### Crystals of space group R-3m that contain lead compared by lattice parameter c, density and maximum atomic spin moment

We start from 8 crystals of space group R-3m that contain lead. For each of them the table gives the lattice parameter c, density and maximum atomic spin moment, calculated at the PBEsol level with VASP 6.6.1.

| crystal | c (Å) | density (g/cm³) | max. spin moment of an atom (μB) |
|---|---|---|---|
| Co3Pb2S2 | 13.43 | 9.6 | 0.320 |
| Ti2Fe4PbC | 20.18 | 9.0 | 0.929 |
| Co3Pb2 | 19.32 | 12.2 | 1.266 |
| Fe3Pb2 | 19.94 | 11.5 | 2.217 |
| Fe6SiPb | 20.46 | 9.8 | 2.457 |
| Mn2GaCo4Pb | 20.39 | 10.4 | 2.932 |
| Mn2GaNi4Pb | 20.93 | 10.0 | 3.410 |
| EuPbS2 | 20.35 | 7.0 | 6.570 |

Of the crystals in the table, EuPbS2 has the largest maximum atomic spin moment, 6.570 μB, and Co3Pb2S2 has the smallest, 0.320 μB. In most cases, the crystal with the larger maximum atomic spin moment also has the larger lattice parameter c. The tendency does not hold for EuPbS2 and Fe6SiPb. The maximum atomic spin moment of EuPbS2 is larger, 6.570 μB against 2.457 μB, but its lattice parameter c, 20.35 Å, is smaller than that of Fe6SiPb, 20.46 Å.